# Computed formation energy and volume per atom for crystals that contain chlorine

For this table we took 10 crystals that contain chlorine and ran SevenNet-0+D3(BJ) calculations in SevenNet to get their formation energy and volume per atom. We did not compute the mean atomic mass. We just read it off the chemical formula.

```
crystal            formation energy (eV/atom)  mean atomic mass (u)  volume per atom (Å³)
MgCl2 (CdI2 type)                      −2.047                    32                  22.5
ZrHfCl8 (P2)                           −1.986                    55                  26.7
ZrHfCl8 (P-1)                          −1.986                    55                  26.7
ZrCl4 (P2/c)                           −1.952                    47                  26.9
CaCdCl4 (C2/m)                         −1.927                    49                  26.0
ZnCdCl4 (P2/m)                         −1.235                    53                  23.6
Hg3PClO4 (P2_13)                       −1.214                    81                  16.4
SbI3Cl7F (P1)                          −0.829                    64                  31.7
HgCl (I4/mmm)                          −0.662                   118                  27.9
Ag3Cl2F (I4/mmm)                       −0.661                    69                  19.2
```

There was a rough trend: a higher formation energy tended to come with a higher mean atomic mass. Take CaCdCl4 and ZrHfCl8 (P2). CaCdCl4 had a higher formation energy (−1.927 eV/atom vs. −1.986 eV/atom) but a lower mean atomic mass (49 u vs. 55 u), which went against the trend. Ag3Cl2F stood out with the highest formation energy of the set, −0.661 eV/atom, and MgCl2 with the lowest formation energy, −2.047 eV/atom. For HgCl and Ag3Cl2F the formation energy was practically the same (−0.662 eV/atom and −0.661 eV/atom), while the mean atomic mass was not, with 118 u for HgCl and 69 u for Ag3Cl2F.